# Computed distance to the site's neighbours, substitution energy and change in volume per atom for point defects in crystals that contain sulfur

We calculated the distance to the site's neighbours, substitution energy and change in volume per atom of 9 point defects in crystals that contain sulfur. The method was rVV10. The calculations ran in VASP.

```json
[
  {"crystal": "Mo2TeSeS2", "crystal structure": "P3m1", "defect": "Bi-doped, cell of 36 atoms", "mean distance to neighbours (Å)": 2.9105, "substitution energy (eV)": 2.0, "change in volume (%)": 1.2},
  {"crystal": "TaS2", "crystal structure": "R-3m", "defect": "Br-doped, cell of 24 atoms", "mean distance to neighbours (Å)": 2.7887, "substitution energy (eV)": 0.2, "change in volume (%)": 2.0},
  {"crystal": "Sb2S3", "crystal structure": "Pnma", "defect": "Pb-doped, cell of 40 atoms", "mean distance to neighbours (Å)": 2.8819, "substitution energy (eV)": 0.2, "change in volume (%)": 0.1},
  {"crystal": "NbVS4", "crystal structure": "P-6m2", "defect": "Ru-doped, cell of 24 atoms", "mean distance to neighbours (Å)": 2.4308, "substitution energy (eV)": 0.9, "change in volume (%)": -1.9},
  {"crystal": "HfS2", "crystal structure": "CdI2 type", "defect": "Gd-doped, cell of 27 atoms", "mean distance to neighbours (Å)": 2.7272, "substitution energy (eV)": 0.5, "change in volume (%)": 1.1},
  {"crystal": "TaWSe3S", "crystal structure": "P3m1", "defect": "Fe-doped, cell of 24 atoms", "mean distance to neighbours (Å)": 2.4772, "substitution energy (eV)": 1.9, "change in volume (%)": -0.7},
  {"crystal": "Bi2S2O", "crystal structure": "Cmme", "defect": "Sb-doped, cell of 30 atoms", "mean distance to neighbours (Å)": 3.0336, "substitution energy (eV)": 2.2, "change in volume (%)": 2.8},
  {"crystal": "Zr2TeSe2S", "crystal structure": "P3m1", "defect": "Ta-doped, cell of 24 atoms", "mean distance to neighbours (Å)": 2.6658, "substitution energy (eV)": 1.7, "change in volume (%)": -1.7},
  {"crystal": "TiMoSe2S2", "crystal structure": "P3m1", "defect": "As-doped, cell of 24 atoms", "mean distance to neighbours (Å)": 2.5840, "substitution energy (eV)": 1.7, "change in volume (%)": 0.3}
]
```

The largest distance to the site's neighbours in the table belongs to Sb-doped Bi2S2O, at 3.0336 Å. The smallest belongs to Ru-doped NbVS4, at 2.4308 Å. The change in volume per atom and the distance to the site's neighbours tend to rise together. There may be exceptions. The tendency does not hold for Gd-doped HfS2 and Pb-doped Sb2S3. The change in volume per atom of Gd-doped HfS2 is 1.1 %, that of Pb-doped Sb2S3 is 0.1 %. The distance to the site's neighbours of Gd-doped HfS2 is 2.7272 Å, that of Pb-doped Sb2S3 is 2.8819 Å, so it is smaller for Gd-doped HfS2.